# Crystals of space group C2 that contain sulfur: calculated formation energy, volume per atom and lattice parameter b

This memo covers 11 crystals of space group C2 that contain sulfur. For each one the table gives the formation energy, volume per atom and lattice parameter b, calculated with r2SCAN+D3(BJ) in VASP. These calculations do not show whether all of these crystals can be made. Some of them exist only on paper.

```
crystal        formation energy (eV/atom)  volume per atom (Å³)  b (Å)
MnH4SCl2O                           −0.96                  14.6  10.41
TiZnAs2S8                           −0.53                  22.3   8.04
Pt2SnSe4S2                          −0.49                  22.9  11.05
K2Hg3Si2S8                          −0.85                  24.9   8.16
K2Hg3Ge2S8                          −0.71                  25.7   8.22
Hf3Te2Se2S2                         −1.47                  26.8  11.32
ZrHf2Te2Se2S2                       −1.47                  26.9  11.37
Zr2HfTe2Se2S2                       −1.48                  27.1  11.40
Zr3Te2Se2S2                         −1.49                  27.2  11.44
K2Hg3Sn2S8                          −0.71                  27.3   8.37
K2Hg3Pb2S8                          −0.54                  28.2   8.41
```

Sorting the table by formation energy puts most crystals in roughly the reverse order by lattice parameter b, so a higher formation energy usually means a smaller lattice parameter b. Not every crystal fits. Compared with K2Hg3Si2S8, Pt2SnSe4S2 has a higher formation energy (−0.49 eV/atom versus −0.85 eV/atom) but a larger lattice parameter b (11.05 Å versus 8.16 Å). The 5 crystals that contain selenium have a mean lattice parameter b of 11.32 Å. For the others the mean is 8.60 Å.